The table below lists the calculated elastic constant C33, Young's modulus and elastic constant C44 of 18 crystals of space group R-3m. All values were obtained with PET-MAD-S 1.6 in UPET 0.3.1.

| crystal | C33 (GPa) | Young's modulus (GPa) | C44 (GPa) |
|---|---|---|---|
| InAgCl2 | 44.42 | 14 | 10 |
| CsRbCl2 | 22.28 | 20 | 13 |
| Li4AgI5 | 45.11 | 36 | 14 |
| KSn2As2 | 60.41 | 47 | 16 |
| PtPb3S8 | 96.20 | 54 | 21 |
| GaInSb2 | 68.98 | 60 | 41 |
| Y4Te2Se | 95.48 | 75 | 42 |
| KLuF4 | 85.74 | 79 | 31 |
| BaSr4Al9 | 85.76 | 80 | 35 |
| InCuO2 | 332.91 | 100 | 18 |
| ZnCN2 | 382.25 | 101 | 19 |
| Zr2SeC | 300.92 | 242 | 105 |
| V2GaC | 283.18 | 252 | 104 |
| YScGa2N4 | 426.30 | 271 | 103 |
| Sc3In2N5 | 387.02 | 305 | 100 |
| Zr2Nb2C3N | 382.76 | 364 | 169 |
| ScAl2InN4 | 510.98 | 372 | 140 |
| Hf5C2N3 | 382.14 | 375 | 179 |

Read row by row, the table suggests that the elastic constant C44 mostly follows the Young's modulus upward. The trend fails for InCuO2 against GaInSb2: InCuO2 leads in Young's modulus (100 GPa against 60 GPa), but its elastic constant C44 is lower (18 GPa against 41 GPa). Of all the entries, Hf5C2N3 shows the highest elastic constant C44 and InAgCl2 the lowest: 179 GPa against 10 GPa.